**On the formation energy and mean nearest-neighbour distance of crystals of space group Pm-3m**

Calculated values of the formation energy and mean nearest-neighbour distance are given below for 11 crystals of space group Pm-3m. They were obtained with r2SCAN, using VASP. It should be borne in mind that the mean atomic mass is determined by the chemical formula alone and was not calculated.

\begin{tabular}{lrrr}
\hline
crystal & formation energy (eV/atom) & mean nearest-neighbour distance (Å) & mean atomic mass (u) \\
\hline
CaMg3O4 & -2.925 & 2.200 & 22 \\
Cs3KF4 & -2.851 & 2.946 & 64 \\
Ca3ZnS4 & -1.916 & 2.789 & 39 \\
V4C3N & -0.724 & 2.070 & 32 \\
Cd4Te3S & -0.404 & 2.976 & 108 \\
NiPd3Si8 & -0.186 & 2.396 & 50 \\
Ta3AlC & -0.151 & 2.313 & 116 \\
Al8NiAg7 & -0.004 & 2.667 & 64 \\
YGa6 & 0.436 & 2.561 & 72 \\
SrC6 & 1.934 & 1.540 & 23 \\
CaC6 & 1.990 & 1.530 & 16 \\
\hline
\end{tabular}

In general, a larger mean nearest-neighbour distance is accompanied by a higher mean atomic mass, although the relation is not strict. Comparison of Ca3ZnS4 with Ta3AlC shows a departure from this pattern. The mean nearest-neighbour distance of Ca3ZnS4 is larger (2.789 Å compared with 2.313 Å), whereas its mean atomic mass is lower (39 u compared with 116 u).